## Results for crystals of space group R-3m: minimum optical phonon frequency, mean nearest-neighbour distance and maximum zone-centre phonon frequency without LO shift

This table collects calculated values of minimum optical phonon frequency, mean nearest-neighbour distance and maximum zone-centre phonon frequency without LO shift for 10 crystals of space group R-3m. The calculations used EAM as implemented in LAMMPS 22 Jul 2025. The formula alone fixes the mean atomic mass listed in the table.

```
crystal    min. optical phonon at Γ (cm⁻¹)  mean nearest-neighbour distance (Å)  mean atomic mass (u)  max. phonon at Γ, no LO shift (cm⁻¹)
Fe2Co3Ni3                           113.98                                2.444                  58.1                                281.25
FeCo2Ni4                             57.16                                2.495                  58.4                                309.87
TiMo3                               134.40                                2.746                  83.9                                311.36
FeNi4Au2                             33.60                                2.564                  97.8                                284.57
CuPt                                 93.21                                2.617                 129.3                                243.26
FeCo2Au4                             29.93                                2.674                 137.4                                213.34
AgPt                                 76.23                                2.745                 151.5                                186.07
PdPt3                                52.52                                2.755                 172.9                                184.03
AuPt                                 57.87                                2.862                 196.0                                143.54
Au                                   40.98                                2.879                 197.0                                110.97
```

- The mean nearest-neighbour distance ranges from 2.444 Å for Fe2Co3Ni3 to 2.879 Å for Au.
- The mean nearest-neighbour distance broadly follows the mean atomic mass.
- The tendency does not hold for CuPt and TiMo3. Although the mean atomic mass is higher for CuPt, at 129.3 u compared with 83.9 u, its mean nearest-neighbour distance of 2.617 Å is smaller than the 2.746 Å of TiMo3.